## Films with (110) faces and their calculated electron affinity, mean nearest-neighbour distance and ionisation energy

Using r2SCAN in the unnamed code, we obtain the electron affinity, mean nearest-neighbour distance and ionisation energy of 11 films with (110) faces. The table below lists the results.

```
crystal       crystal structure    film  electron affinity (eV)  mean nearest-neighbour distance (Å)  ionisation energy (eV)
Cs2SiF6(110)              Fm-3m  12.5 Å                     0.7                               2.0035                   8.166
SrCaTe2(110)             P4/mmm  12.9 Å                     2.6                               3.2148                   4.795
LiF(110)              rock salt  10.1 Å                     0.6                               1.9310                   7.556
SnSiO4(110)              C222_1  15.4 Å                     5.4                               1.6807                   8.668
LiCl(110)             rock salt  14.3 Å                     1.1                               2.4523                   7.045
SrCl2(110)             fluorite  12.2 Å                     1.1                               2.9633                   6.433
Cd2SeS(110)              P4/mmm   8.3 Å                     5.2                               2.7175                   5.284
TlPbI3(110)                Cmcm  13.1 Å                     3.5                               3.1812                   6.182
TiO2(110)              P4_2/mnm   9.7 Å                     5.9                               1.8842                   7.696
MgZnTe2(110)              I-42d   6.7 Å                     3.4                               2.6319                   5.730
GaAlAs2(110)              I-42d  18.0 Å                     4.1                               2.4427                   5.383
```

Crystals with a higher ionisation energy tend to have a smaller mean nearest-neighbour distance, though the relation is not strict. The tendency does not hold for SrCl2(110) and GaAlAs2(110). With 6.433 eV against 5.383 eV, SrCl2(110) has the higher ionisation energy, yet its mean nearest-neighbour distance is larger: 2.9633 Å against 2.4427 Å. The mean nearest-neighbour distance ranges from 1.6807 Å for SnSiO4(110) to 3.2148 Å for SrCaTe2(110).